# Results for point defects in crystals that contain zirconium: maximum gap near the Fermi level and outward shift of the neighbours

Listed below are 13 point defects in crystals that contain zirconium with their maximum gap near the Fermi level and outward shift of the neighbours. All values were computed with PBEsol using the unnamed plane-wave code.

| crystal | crystal structure | defect | max. gap near the Fermi level (eV) | mean outward shift of neighbours (Å) |
|---|---|---|---|---|
| ZrHfSnSe6 | – | Hf-on-Zr antisite, sheet, cell of 36 atoms | 0.44 | -0.02 |
| Zr2AuIrSn2 | R3m | Sn vacancy (10-fold site), cell of 23 atoms | 0.46 | 0.00 |
| ZrHf2Te2S4 | – | Te-on-Hf antisite, sheet, cell of 36 atoms | 0.52 | 0.09 |
| BaZrS3 | Pnma | Ba vacancy, cell of 39 atoms | 0.73 | 0.04 |
| Ce2ZrS6 | P-3m1 | Zr vacancy, cell of 35 atoms | 0.86 | 0.19 |
| ZrHfTi2O8 | C222 | Ti vacancy, cell of 35 atoms | 1.61 | -0.07 |
| Cs4ZrHfI12 | R-3m | I vacancy (next to 1 Zr), cell of 35 atoms | 1.69 | 0.38 |
| ZrHf2Si3N8 | P1 | Si-on-Hf antisite (site 1 of 2), cell of 28 atoms | 2.31 | -0.22 |
| ZrTi3O8 | P2 | O vacancy (site 1 of 4), cell of 23 atoms | 2.40 | 0.03 |
| Ba4Zr3SnO12 | P4/mmm | Zr vacancy (site 1 of 2), cell of 39 atoms | 2.50 | 0.07 |
| Zr3GeO8 | I-42m | O vacancy (3-fold site), cell of 47 atoms | 2.63 | -0.03 |
| ScZrTaO6 | P4_2nm | Zr-on-Ta antisite, cell of 36 atoms | 3.48 | 0.09 |
| ZrHfO4 | I-4m2 | Hf-on-Zr antisite, cell of 30 atoms | 4.10 | -0.01 |

At the two ends of the range in maximum gap near the Fermi level stand the Hf-on-Zr antisite in ZrHfO4, with 4.10 eV, and the Hf-on-Zr antisite in ZrHfSnSe6, with 0.44 eV. The maximum gap near the Fermi level and the outward shift of the neighbours show no evident connection here.